Results for crystals that contain tantalum: effective hole mass, band gap and effective electron mass

The following table gives the effective hole mass, band gap and effective electron mass of 10 crystals that contain tantalum, as calculated in VASP with PBEsol.

| crystal | hole mass (mₑ) | band gap (eV) | electron mass (mₑ) |
|---|---|---|---|
| TaNb5N10 (Cm) | 0.5 | 0.75 | 0.37 |
| TaNbAg2O6 (P4/m) | 0.7 | 1.08 | 0.37 |
| Li2TaVO6 (R-3) | 1.8 | 1.41 | 0.60 |
| Li16Ta2P8O (R-3) | 1.1 | 1.78 | 0.54 |
| TaSn2BiO6 (Amm2) | 0.7 | 2.06 | 0.72 |
| RbLiTa2O6 (R32) | 1.9 | 2.30 | 0.46 |
| Ca2Ta2O7 (Fd-3m) | 1.5 | 2.35 | 0.69 |
| MgTa2O6 (P-42_1m) | 2.2 | 3.16 | 1.24 |
| Na2Ta4O11 (R-3c) | 1.4 | 3.50 | 1.95 |
| LuYTa2O8 (C2) | 1.8 | 3.92 | 1.45 |

In most cases, a larger band gap goes together with a larger effective electron mass. Comparing RbLiTa2O6 with Li2TaVO6 shows an exception. The band gap of RbLiTa2O6 is larger (2.30 eV against 1.41 eV), while its effective electron mass is smaller (0.46 mₑ against 0.60 mₑ).